Effective hole mass, volume per atom and minimum optical phonon frequency of crystals of space group Pnma

I run PBEsol calculations in VASP for 9 crystals of space group Pnma, and the table shows the resulting effective hole mass, volume per atom and minimum optical phonon frequency.

```
crystal  hole mass (mₑ)  volume per atom (Å³)  min. optical phonon at Γ (cm⁻¹)
LiMgAs             0.30                19.558                             93.4
LiMgP              0.41                17.868                            134.9
CsPbBr3            1.44                36.726                             18.8
Ag2HIO             1.48                20.091                            -35.6
CsBaBr3            1.50                39.925                             16.4
PbF2               1.66                15.707                             22.9
CaH2               1.70                11.423                            126.8
Mg2SiO4            2.10                10.368                             98.9
CsCSN              4.35                25.609                             28.8
```

Crystals with a larger volume per atom mostly have a lower minimum optical phonon frequency, though not without exception. Compare LiMgAs with PbF2. The volume per atom is 19.558 Å³ for LiMgAs and 15.707 Å³ for PbF2. The minimum optical phonon frequency is 93.4 cm⁻¹ and 22.9 cm⁻¹. So LiMgAs has the larger volume per atom and yet the higher minimum optical phonon frequency. I find the same kind of exception when I compare LiMgP with Mg2SiO4. With 17.868 Å³ against 10.368 Å³, LiMgP has the larger volume per atom, and still its minimum optical phonon frequency is higher: 134.9 cm⁻¹, where Mg2SiO4 gives 98.9 cm⁻¹. Of all the crystals here, LiMgP comes out with the highest minimum optical phonon frequency (134.9 cm⁻¹), while Ag2HIO has the lowest (-35.6 cm⁻¹). Averaged over the crystals that contain magnesium, 3 in all, the minimum optical phonon frequency is 109.1 cm⁻¹. For the rest it is 29.7 cm⁻¹.

In this table, a negative frequency stands for an imaginary one. Wherever a negative value shows up, the structure is not stable in this form.